### Formation energy, maximum zone-centre phonon frequency without LO shift and density of states near the Fermi level computed for crystals of space group P4/mmm

What follows is a table of formation energy, maximum zone-centre phonon frequency without LO shift and density of states near the Fermi level for 14 crystals of space group P4/mmm, computed with LDA in SIESTA 5.4.2.

| crystal | formation energy (eV/atom) | max. phonon at Γ, no LO shift (cm⁻¹) | DOS within 0.2 eV of the Fermi level (states/eV per atom) |
|---|---|---|---|
| CsZn4Bi2As | -0.019 | 176.8 | 0.23 |
| NiAu2Sn | 0.068 | 184.7 | 0.65 |
| RhW | -0.199 | 190.2 | 0.46 |
| MnFe2Co | -0.050 | 225.5 | 1.50 |
| Ga2Ir | -0.248 | 251.2 | 0.43 |
| Fe2CoPd | 0.089 | 287.6 | 1.04 |
| Mn2FeNi | 0.165 | 303.2 | 1.33 |
| Li3Sb | -0.509 | 395.2 | 0.44 |
| TiAl5CoW | -0.199 | 398.1 | 0.69 |
| NiIrSi4 | -0.503 | 439.2 | 0.18 |
| CoNiSi4 | -0.556 | 446.4 | 0.18 |
| InP2BrO4 | -1.338 | 594.4 | 0.10 |
| Mn2GaNiN | -0.508 | 697.9 | 0.59 |
| Sr2TiIrO6 | -2.939 | 829.4 | 0.36 |

The maximum zone-centre phonon frequency without LO shift is highest for Sr2TiIrO6 (829.4 cm⁻¹) and lowest for CsZn4Bi2As (176.8 cm⁻¹). As a rough guide, the crystals whose formation energy is higher are mostly the ones whose maximum zone-centre phonon frequency without LO shift is lower.

The tendency does not hold for Mn2FeNi and RhW. Although Mn2FeNi has a higher formation energy (0.165 eV/atom against -0.199 eV/atom), its maximum zone-centre phonon frequency without LO shift (303.2 cm⁻¹) is higher than that of RhW (190.2 cm⁻¹). With a formation energy of -0.509 eV/atom, Li3Sb is very close to Mn2GaNiN at -0.508 eV/atom. Even so, the maximum zone-centre phonon frequency without LO shift of Li3Sb is 395.2 cm⁻¹, clearly apart from the 697.9 cm⁻¹ of Mn2GaNiN.